Crystals of space group P4/nmm and their calculated density and mean nearest-neighbour distance

Collected here are the density and mean nearest-neighbour distance of 15 crystals of space group P4/nmm. None of the values is taken from experiment, since each was obtained in a PET-OMat-S calculation with UPET.

| crystal | density (g/cm³) | mean nearest-neighbour distance (Å) |
|---|---|---|
| PbIBr | 5.999 | 3.3182 |
| SrAu2As2 | 9.216 | 2.7964 |
| LaZn2InAs | 6.798 | 2.7744 |
| PrIO | 5.639 | 2.7493 |
| AlAg | 6.590 | 2.7315 |
| LiMgAs | 3.336 | 2.6306 |
| KMnP | 2.684 | 2.6167 |
| InCu2 | 8.385 | 2.6059 |
| ZrCuSi2 | 5.633 | 2.5581 |
| Lu2BiN | 10.766 | 2.4482 |
| NiPtAs | 12.569 | 2.4353 |
| LaYN2 | 6.289 | 2.4326 |
| CaHF | 2.415 | 2.3756 |
| CoSiGe | 6.315 | 2.3735 |
| VMnP | 6.193 | 2.3697 |

In the present set, the density varies without any clear dependence on the mean nearest-neighbour distance. The comparison of KMnP with InCu2 shows that a similar mean nearest-neighbour distance (2.6167 Å and 2.6059 Å) can go along with a distinctly different density (2.684 g/cm³ and 8.385 g/cm³).